# Band gaps of crystals that contain tin

The values below are calculated, not measured. They give the band gaps of 11 crystals that contain tin, from HSEsol runs in VASP. The crystal structures were relaxed beforehand with PBEsol. The calculations do not give the mean atomic mass. We obtain it from the formula.

| crystal | structure | band gap (eV) | mean atomic mass (u) |
|---|---|---|---|
| ZrSnPb2O6 | P4mm | 3.386 | 72.03 |
| ScSnSe2I | I-4m2 | 0.862 | 89.70 |
| TiSnSeO2 | Pmm2 | 0.000 | 55.51 |
| Li2WSnTe6 | R3 | 0.000 | 108.20 |
| TiSi2SnO8 | P3 | 5.321 | 29.23 |
| Sr2TiSnO6 | Pmm2 | 3.669 | 43.78 |
| SnPb3Te4 | R3m | 0.223 | 156.34 |
| Sn2TeS | C2/m | 0.000 | 99.27 |
| KSnPBr2 | P-6m2 | 0.000 | 69.72 |
| Ba2TiSnO6 | Pmm2 | 3.571 | 53.72 |
| SnF2 | P2_12_12_1 | 4.087 | 52.24 |

Group the crystals that contain tellurium. There are 3 of them, with a mean band gap of 0.074 eV. The others average 2.612 eV. As a rule, the mean atomic mass is lower where the band gap is larger. The rule does not always hold. Compare ScSnSe2I and TiSnSeO2: band gap 0.862 eV and 0.000 eV, mean atomic mass 89.70 u and 55.51 u. Here the crystal with the larger band gap has the higher mean atomic mass, against the trend.